## Mean nearest-neighbour distance, work function and surface energy across a set of films with (100) faces that contain silicon

I ran PBEsol calculations in the unnamed plane-wave code for 11 films with (100) faces that contain silicon, and the table gives the resulting mean nearest-neighbour distance, work function and surface energy.

```
crystal         crystal structure    film  mean nearest-neighbour distance (Å)  work function (eV)  surface energy (J/m²)
ThGaSi(100)                 I-4m2   4.2 Å                                2.628                3.74                    1.4
Ta2Si(100)                 I4/mcm   9.2 Å                                2.582                3.87                    3.4
TiSi(100)                    Cmmm  10.8 Å                                2.609                3.91                    1.8
LaRhSi3(100)                 I4mm  12.7 Å                                2.505                3.95                    1.3
ZrTiCoSi2(100)              I-4m2   7.5 Å                                2.442                4.14                    2.0
ThCo2Si2(100)              I4/mmm   6.0 Å                                2.367                4.16                    2.1
TiSi2(100)                   Cmcm   7.0 Å                                2.465                4.34                    2.2
W2MoSi6(100)                 C2/m   7.8 Å                                2.534                4.54                    2.7
Ni2SiGe(100)                 P2_1   4.6 Å                                2.328                4.65                    0.9
W3Si4Ge2(100)                C2/m  11.9 Å                                2.506                4.77                    2.7
Ni4SiGe(100)               Pmn2_1   7.5 Å                                2.335                5.01                    2.0
```

The work function and the mean nearest-neighbour distance tended to move in opposite directions: where the work function was larger, the mean nearest-neighbour distance was mostly smaller. W3Si4Ge2(100) and ThCo2Si2(100) did not fit this. The work function of W3Si4Ge2(100) was larger (4.77 eV against 4.16 eV), but its mean nearest-neighbour distance was larger, 2.506 Å against 2.367 Å. Another exception was W2MoSi6(100). Its work function of 4.54 eV was larger than the 4.14 eV of ZrTiCoSi2(100), but its mean nearest-neighbour distance, 2.534 Å, was larger than the 2.442 Å of ZrTiCoSi2(100). Of all the crystals in the table, Ni4SiGe(100) came out with the largest work function, 5.01 eV, while ThGaSi(100) came out with the smallest work function, 3.74 eV. Averaged over the 3 crystals that contain germanium, the work function was 4.81 eV. For the others the mean was 4.08 eV.